Effective hole mass and formation energy of crystals that contain hafnium

The table below lists the effective hole mass and formation energy of 17 crystals that contain hafnium, as calculated with vdW-DF-cx in SIESTA.

| crystal | hole mass (mₑ) | formation energy (eV/atom) |
|---|---|---|
| HfSiC2 (P6_3mc) | 1.35 | -0.07 |
| Hf2TiSi3C6 (P31m) | 0.87 | -0.11 |
| LiHfAlPd (F-43m) | 0.66 | -0.57 |
| Rb2Hf2Au2PN3 (Fmm2) | 0.48 | -0.64 |
| HfNiGe (half-Heusler) | 0.54 | -0.76 |
| HfNiSi (half-Heusler) | 0.72 | -0.82 |
| HfPtSi (half-Heusler) | 0.45 | -1.00 |
| HfPbN2 (P4/nmm) | 0.24 | -1.07 |
| HfBN2Cl (I-4m2) | 0.95 | -1.46 |
| Hf3Se2S4 (P3m1) | 0.30 | -1.68 |
| CaHfN2 (P4/nmm) | 0.56 | -1.82 |
| HfTi3N4Cl4 (Cmm2) | 0.35 | -2.00 |
| HfGeSn2O8 (Immm) | 1.69 | -2.22 |
| Li2HfWO6 (R3) | 2.27 | -2.78 |
| ZrHfPb2O6 (I4mm) | 0.56 | -2.80 |
| ZrHfTiSiO8 (Pmm2) | 2.10 | -3.24 |
| BaSrHfTiO6 (Pmmm) | 1.21 | -3.58 |

The values of the effective hole mass and of the formation energy appear largely unrelated in the present selection. Of all entries, the effective hole mass is largest for Li2HfWO6 and smallest for HfPbN2, the values being 2.27 mₑ and 0.24 mₑ respectively. A mean effective hole mass of 1.57 mₑ is found for the 5 entries that contain oxygen, compared with 0.62 mₑ for the rest of the table.